## Table of band gaps for crystals of space group Imm2 that contain arsenic

Below are the band gaps of 8 crystals of space group Imm2 that contain arsenic. They were calculated, not measured. The method was PBE+D4, and the program was CP2K 2026.2. Each crystal structure was first relaxed with PBE. The present values were calculated afterwards. Mean atomic masses come from the formulas alone. No calculation was needed for them.

\begin{tabular}{lrr}
\hline
crystal & band gap (eV) & mean atomic mass (u) \\
\hline
Ga2InAsP2 & 0.435 & 65.19 \\
Al5Sb2As3 & 0.844 & 60.32 \\
In5Sb2As3 & 0.000 & 104.24 \\
Ga3As2P & 0.528 & 65.00 \\
Al3As2P & 1.491 & 43.63 \\
Al2GaAs2P & 1.478 & 50.75 \\
In3As2P & 0.000 & 87.55 \\
Ga5Sb2As3 & 0.000 & 81.69 \\
\hline
\end{tabular}

Where the mean atomic mass is higher, the band gap is mostly smaller. Split the table into the 3 crystals that contain aluminium and the others. The mean band gap is 1.271 eV in the first group. It is 0.193 eV in the second.